Using CP2K and LDA, we determined the effective electron mass, volume per atom and density of 9 crystals of space group R3m. The table summarizes these results.

| crystal | electron mass (mₑ) | volume per atom (Å³) | density (g/cm³) |
|---|---|---|---|
| Cd2SeS | 0.063 | 25.9 | 5.4 |
| Cd5Se2S3 | 0.069 | 25.6 | 5.3 |
| Al4GaSb5 | 0.079 | 28.3 | 4.6 |
| Al3InAs4 | 0.080 | 23.6 | 4.4 |
| Al4GaAs5 | 0.100 | 22.3 | 4.1 |
| Al4GaP5 | 0.325 | 19.9 | 2.8 |
| MoS2 | 0.587 | 16.8 | 5.3 |
| BAsN2 | 0.789 | 11.8 | 4.0 |
| ZrTiPb2O6 | 1.198 | 13.0 | 8.3 |

Of the crystals listed, ZrTiPb2O6 had the largest effective electron mass (1.198 mₑ) and Cd2SeS the smallest (0.063 mₑ). A larger volume per atom was, as a rule, accompanied by a smaller effective electron mass. The comparison of Al4GaSb5 with Cd2SeS ran counter to this: a volume per atom of 28.3 Å³ against 25.9 Å³ came with an effective electron mass of 0.079 mₑ against 0.063 mₑ, so the effective electron mass of Al4GaSb5 was larger. For the 4 crystals that contain aluminium, the mean effective electron mass came to 0.146 mₑ. For the remaining crystals it came to 0.541 mₑ. Along the series Al4GaP5 0.325 mₑ, Al4GaAs5 0.100 mₑ, Al4GaSb5 0.079 mₑ, in which one element was replaced by the next one down its group, the effective electron mass fell at every step.